Point defects in crystals that contain aluminium: distance to the site's neighbours and change in volume per atom

For 9 point defects in crystals that contain aluminium I give here the distance to the site's neighbours and change in volume per atom. The values come from my own calculations with PET-OMat-S+D3(BJ), run in UPET.

```
crystal,crystal structure,defect,mean distance to neighbours (Å),change in volume (%)
AlB2N3,P3m1,25% Si,1.87,7.7
AlGaO3,Cm,25% Sn,2.17,6.3
AlBN2,P3m1,25% Si,1.83,5.5
Al2O3,R-3c,"P-doped, cell of 40 atoms",2.08,2.0
AlBPN,P-6m2,"Pb-doped, cell of 36 atoms",2.09,1.7
AlSb,Pa-3,"Cd-doped, cell of 32 atoms",2.80,0.7
AlInP2,R3m,"Zn-doped, cell of 52 atoms",2.35,-0.9
Al4Se3S,P3m1,"Si-doped, cell of 32 atoms",2.41,-0.9
Al2In2SbAs2P,Pm,12.5% Mg,2.66,-0.9
```

I see a general tendency for the change in volume per atom to be smaller in crystals whose distance to the site's neighbours is larger. AlGaO3 with 25% Sn has a larger distance to the site's neighbours than P-doped Al2O3 (2.17 Å against 2.08 Å), yet its change in volume per atom is larger: 6.3 % against 2.0 %. I also find the tendency broken by Cd-doped AlSb and Zn-doped AlInP2. The distance to the site's neighbours of Cd-doped AlSb is larger, 2.80 Å compared with 2.35 Å for Zn-doped AlInP2, but its change in volume per atom is larger, at 0.7 % against -0.9 %. Among the crystals that contain boron, 3 in all, the distance to the site's neighbours averages 1.93 Å. The remaining crystals average 2.41 Å.